Table of product of resistivity and mean free path, basal-plane Drude plasma energy and formation energy for crystals of space group I4mm

The table below lists the product of resistivity and mean free path, basal-plane Drude plasma energy and formation energy of 14 crystals of space group I4mm, calculated with r2SCAN in the unnamed plane-wave code.

| crystal | resistivity × mean free path (×10⁻¹⁶ Ω m²) | basal-plane Drude plasma energy (eV) | formation energy (eV/atom) |
|---|---|---|---|
| LaRhGe3 | 19.8 | 3.95 | −0.802 |
| BaAl2AuGe | 23.4 | 4.51 | −0.611 |
| BaZn3Ga | 14.5 | 4.84 | −0.288 |
| BaCuGe3 | 22.2 | 5.80 | −0.365 |
| SrGa3Pt | 12.8 | 5.97 | −0.740 |
| SrMg2ZnIn | 10.7 | 5.98 | −0.271 |
| BaGa3Cu | 13.2 | 6.01 | −0.389 |
| NbMo2CN2 | 9.1 | 6.01 | −0.414 |
| CaZn3Ga | 10.2 | 6.55 | −0.332 |
| MgGa3Pt | 12.1 | 7.01 | −0.435 |
| HfTiSnN3 | 10.0 | 7.05 | −0.898 |
| TaNbMo | 6.8 | 7.49 | −0.131 |
| Zr2NbCN2 | 9.2 | 7.56 | −1.420 |
| Ti2NbCN2 | 8.3 | 7.82 | −1.441 |

We see no clear connection between the basal-plane Drude plasma energy and the formation energy among these crystals. Compare TaNbMo (basal-plane Drude plasma energy 7.49 eV, formation energy −0.131 eV/atom) with Zr2NbCN2 (basal-plane Drude plasma energy 7.56 eV, formation energy −1.420 eV/atom): close in the first, clearly apart in the second. The formation energy ranges from −1.441 eV/atom for Ti2NbCN2 to −0.131 eV/atom for TaNbMo.